**Calculated band gap, density and lattice parameter a for crystals of space group Cc that contain nitrogen**

The table lists the band gap, density and lattice parameter a of 7 crystals of space group Cc that contain nitrogen, calculated with LDA in CP2K 2026.2. The mean atomic mass needs no calculation, since it follows from each formula.

```
crystal     mean atomic mass (u)  band gap (eV)  density (g/cm³)    a (Å)
Ca2MgN2                       26          0.984            2.822  10.2433
Si5GeN8                       23          4.519            3.657   7.7568
Si3GeSn2N8                    36          2.450            4.874   8.2689
Si3Ge3N8                      30          3.864            4.416   7.9329
Si3Sn3N8                      39          1.871            5.043   8.4575
BiSbN2O                       75          0.375            8.009  10.7118
TiGeN2O                       33          2.556            3.670   9.7110
```

A larger lattice parameter a tends to come with a smaller band gap. The trend does not always hold. TiGeN2O has a larger lattice parameter a than Si3GeSn2N8 (9.7110 Å against 8.2689 Å), yet its band gap is larger: 2.556 eV compared with 2.450 eV. The mean lattice parameter a is 8.1040 Å among the 4 crystals that contain silicon and 10.2220 Å among the others. No crystal in the table exceeds the lattice parameter a of BiSbN2O, 10.7118 Å, and none falls below that of Si5GeN8, 7.7568 Å.

The band gaps from LDA are typically underestimated compared with measurements. The densities here are likely slightly too high, since LDA usually underestimates volumes a little.